This table covers 13 crystals that contain aluminium. Its columns give the densities of states near the Fermi level, computed with SCAN using VASP. One point on the geometry. The structures come from an earlier relaxation with PBEsol. The mean atomic mass is given by the composition. The calculations do not produce it.

\begin{tabular}{lrrr}
\hline
crystal & structure & DOS within 0.2 eV of the Fermi level (states/eV per atom) & mean atomic mass (u) \\
\hline
Al2GaSbN4 & P-42m & 0.246 & 37.68 \\
Al2Ga2AsN3 & Pm & 0.014 & 38.79 \\
Cr4AlGaC2 & P-6m2 & 0.672 & 41.09 \\
TiAl4CoNi2 & Pmmm & 0.640 & 41.51 \\
Al6CoNiRu & P3m1 & 0.486 & 42.29 \\
AlGa2SbN4 & P-42m & 0.214 & 43.03 \\
V3Al & Pm-3n & 1.073 & 44.95 \\
AlCo2Mo & Cmmm & 0.654 & 60.20 \\
AlAg & P4/nmm & 0.367 & 67.43 \\
TaAlN & P4/nmm & 0.334 & 73.98 \\
AlSb3As3P & Pm & 0.184 & 81.00 \\
Al3InSb4 & Pm-3m & 0.543 & 85.35 \\
AlIn3Bi2P2 & R3m & 0.138 & 106.42 \\
\hline
\end{tabular}

Put the mean atomic mass next to the density of states near the Fermi level. No clear pattern shows up in this set. Now split the table. 4 crystals contain nitrogen. Their mean density of states near the Fermi level is 0.202 states/eV per atom. The others average 0.529 states/eV per atom. V3Al has the highest density of states near the Fermi level here, 1.073 states/eV per atom. Al2Ga2AsN3 has the lowest, 0.014 states/eV per atom.